This table covers distance to the site's neighbours and maximum gap near the Fermi level for 8 point defects in crystals that contain cadmium. The numbers come from calculations. They were run in the unnamed plane-wave code with r2SCAN.

| crystal | crystal structure | defect | mean distance to neighbours (Å) | max. gap near the Fermi level (eV) |
|---|---|---|---|---|
| CdAg2SiS4 | Pmn2_1 | Se-doped, cell of 32 atoms | 2.2668 | 1.43 |
| Mg2Cd3Te3Se2 | Cm | Bi-doped, cell of 30 atoms | 2.8490 | 1.00 |
| BeCdGe2P4 | I-4 | Ga-doped, cell of 40 atoms | 2.3753 | 1.30 |
| Mg6CdO7 | R-3m | 4.76% Cl | 2.3892 | 2.66 |
| CdCuAgSiTe4 | I-4 | 12.5% Pb | 3.0705 | 0.56 |
| Cd6Se5S | R3 | 16.7% Ag | 2.6007 | 0.99 |
| ZnCdSi2As4 | I-4 | Tl-doped, cell of 40 atoms | 2.7165 | 1.13 |
| In2CdTe4 | I-4 | Sb-doped, cell of 35 atoms | 3.0142 | 1.21 |

There is an inverse trend here. Where the maximum gap near the Fermi level is larger, the distance to the site's neighbours is mostly smaller. Not every pair fits. Sb-doped In2CdTe4 has the larger maximum gap near the Fermi level, 1.21 eV compared with 0.99 eV for Cd6Se5S with 16.7% Ag. Its distance to the site's neighbours, 3.0142 Å, is larger than the 2.6007 Å of Cd6Se5S with 16.7% Ag.